Below, 6 crystals of space group I-4m2 are compared by their elastic constant C44, Young's modulus, maximum zone-centre phonon frequency without LO shift and elastic constant C33. Every entry is a calculated result, obtained with PET-OMat-S+D3(BJ) in UPET.

| crystal | C44 (GPa) | Young's modulus (GPa) | max. phonon at Γ, no LO shift (cm⁻¹) | C33 (GPa) |
|---|---|---|---|---|
| Mg5TeSe4 | 19.04 | 37 | 325.6 | 55 |
| Zn2CdTe2Se | 31.16 | 57 | 197.1 | 68 |
| Ga3In2Sb5 | 31.29 | 60 | 215.3 | 65 |
| Al2InAs2N | 38.89 | 91 | 443.6 | 94 |
| Al2InAs2P | 44.88 | 89 | 404.4 | 98 |
| AlGa2SbAs2 | 45.74 | 88 | 358.6 | 89 |

The Young's modulus ranges from 37 GPa for Mg5TeSe4 to 91 GPa for Al2InAs2N. Crystals with a higher Young's modulus tend to have a higher elastic constant C33 as well. Ga3In2Sb5 and Zn2CdTe2Se run against this tendency. Ga3In2Sb5 has the higher Young's modulus (60 GPa against 57 GPa), yet its elastic constant C33 is lower (65 GPa against 68 GPa). Averaged over the 3 crystals that contain aluminium, the Young's modulus is 89 GPa. The remaining crystals average 51 GPa.